## Point defects in crystals that contain germanium and their distance to the site's neighbours and change in volume per atom

The distance to the site's neighbours and change in volume per atom of 19 point defects in crystals that contain germanium are given below. Each value is a calculated result. The calculations used PET-OMAD-S in UPET.

| crystal | crystal structure | defect | mean distance to neighbours (Å) | change in volume (%) |
|---|---|---|---|---|
| Cu2GeTeS2 | Imm2 | N-doped, cell of 30 atoms | 1.90 | −3.269 |
| GeC | Imm2 | Ga-doped, cell of 30 atoms | 1.99 | −1.252 |
| Si3Ge3N8 | R-3m | Sb-doped, cell of 28 atoms | 2.05 | 4.401 |
| GeO2 | rutile | 6.25% F | 2.07 | 2.115 |
| Ge | Ia-3 | B-doped, cell of 32 atoms | 2.11 | −3.676 |
| Si4GeC3 | P-43m | 25% Ga | 2.13 | 2.283 |
| Si7GeSn2 | Cm | 3.57% B | 2.16 | −2.272 |
| SiGe4Sn | P3m1 | P-doped, cell of 24 atoms | 2.41 | −2.542 |
| SiGe6 | C2/m | 25% Ga | 2.42 | 0.382 |
| Ge3Sn | P3m1 | 25% P | 2.43 | −3.320 |
| ZnCu2GeSe4 | I-4 | Pt-doped, cell of 32 atoms | 2.44 | 0.905 |
| Si3Ge2Sn | P3m1 | As-doped, cell of 36 atoms | 2.54 | 0.392 |
| Zn2Ge2As3P | C2 | In-doped, cell of 32 atoms | 2.56 | 1.369 |
| SiGe | Cm | Sb-doped, −1% biaxial strain in the (10-10) plane, cell of 54 atoms | 2.57 | 0.556 |
| SiGe2 | I-4m2 | Sn-doped, cell of 30 atoms | 2.58 | 1.518 |
| PdGe | Pnma | 6.25% Si | 2.60 | −0.494 |
| CdGeAs2 | Amm2 | In-doped, cell of 32 atoms | 2.64 | 0.831 |
| TiNbSi2Ge2 | C2 | 16.7% W | 2.71 | −0.692 |
| CaAu2Ge2 | I4/mmm | Sb-doped, cell of 25 atoms | 2.78 | 2.360 |

Knowing the change in volume per atom does not help to predict the distance to the site's neighbours for these crystals. The 4 crystals that contain tin have a mean change in volume per atom of −1.935 %. The remaining crystals average 0.489 %. N-doped Cu2GeTeS2 and Ge3Sn with 25% P have nearly the same change in volume per atom, −3.269 % and −3.320 %. Their distance to the site's neighbours differs clearly, 1.90 Å against 2.43 Å.